Table: ionisation energy and band gap for films that contain oxygen

This page gives calculated ionisation energy and band gap for 9 films that contain oxygen. The calculations were done in CP2K at the PBE+D3 level. We relaxed the structures with PBEsol first and then ran the calculations on them.

| crystal | crystal structure | film | ionisation energy (eV) | band gap (eV) |
|---|---|---|---|---|
| Mg2ZnO3(11-20) | P-3m1 | 6.0 Å | 4.71 | 1.24 |
| LaBiSe2O(100) | P4/nmm | 8.2 Å | 4.86 | 0.73 |
| Mg2Zn2Se3O(11-20) | – | 8 Å, O at the surface | 5.42 | 1.67 |
| Cd2SnO4(010) | Pbam | 10.0 Å | 5.95 | 0.72 |
| AlInO3(11-20) | R3c | 10.3 Å | 6.73 | 1.87 |
| Ga2O3(100) | C2/m | 17.9 Å | 7.06 | 2.23 |
| Al2O3(0001) | R-3c | 6.5 Å | 7.31 | 5.20 |
| SiGeO4(010) | Pc | 10.2 Å | 8.04 | 3.57 |
| SnSiO4(110) | C222_1 | 5.1 Å | 8.48 | 2.64 |

The highest ionisation energy in the table belongs to SnSiO4(110) (8.48 eV), the lowest ionisation energy to Mg2ZnO3(11-20) (4.71 eV). On the whole, the band gap and the ionisation energy go up together: a larger band gap tends to come with a higher ionisation energy. Mg2ZnO3(11-20) and Cd2SnO4(010) do not follow this. The band gap of Mg2ZnO3(11-20) is larger (1.24 eV versus 0.72 eV), but its ionisation energy of 4.71 eV is lower than the 5.95 eV of Cd2SnO4(010). We see this again for Al2O3(0001) compared with SnSiO4(110): the band gap is 5.20 eV for Al2O3(0001) and 2.64 eV for SnSiO4(110), so Al2O3(0001) has the larger band gap, but the ionisation energy of Al2O3(0001) is lower at 7.31 eV versus 8.48 eV.